For 8 point defects in crystals that contain silicon, the maximum shift of a host atom and defect formation energy were calculated with PBE, using VASP 6.6.1, and the results are collected in the following table.

```json
[
  {"crystal": "FeCo2Si", "crystal structure": "Heusler", "defect": "Si-on-Fe antisite, cell of 32 atoms", "max. shift of a host atom (Å)": 0.048, "defect formation energy (eV)": -0.32},
  {"crystal": "Si3Ge3N8", "crystal structure": "P-6", "defect": "N vacancy (next to 3 Si), cell of 27 atoms", "max. shift of a host atom (Å)": 0.074, "defect formation energy (eV)": 5.41},
  {"crystal": "SnSiO4", "crystal structure": "P2_1", "defect": "O interstitial, cell of 25 atoms", "max. shift of a host atom (Å)": 0.873, "defect formation energy (eV)": 1.28},
  {"crystal": "PtSi", "crystal structure": "Pnma", "defect": "Pt interstitial, cell of 33 atoms", "max. shift of a host atom (Å)": 0.376, "defect formation energy (eV)": 3.14},
  {"crystal": "Si5Ge", "crystal structure": "P3m1", "defect": "Ge vacancy, cell of 23 atoms", "max. shift of a host atom (Å)": 0.196, "defect formation energy (eV)": 3.24},
  {"crystal": "SiO2", "crystal structure": "P3_121", "defect": "O vacancy, cell of 26 atoms", "max. shift of a host atom (Å)": 0.671, "defect formation energy (eV)": 1.11},
  {"crystal": "SiC", "crystal structure": "P3m1", "defect": "C interstitial, cell of 41 atoms", "max. shift of a host atom (Å)": 0.629, "defect formation energy (eV)": 6.97},
  {"crystal": "TiTaSiC3", "crystal structure": "Imm2", "defect": "C vacancy (next to 2 Si and 2 Ta), cell of 29 atoms", "max. shift of a host atom (Å)": 0.168, "defect formation energy (eV)": 1.19}
]
```

The defect formation energy and the maximum shift of a host atom appear to vary independently of each other in this set. The maximum shift of a host atom ranges from 0.048 Å for the Si-on-Fe antisite in FeCo2Si to 0.873 Å for the O interstitial in SnSiO4.

The defects considered carry no charge, and the atoms added or removed are exchanged with the pure elements.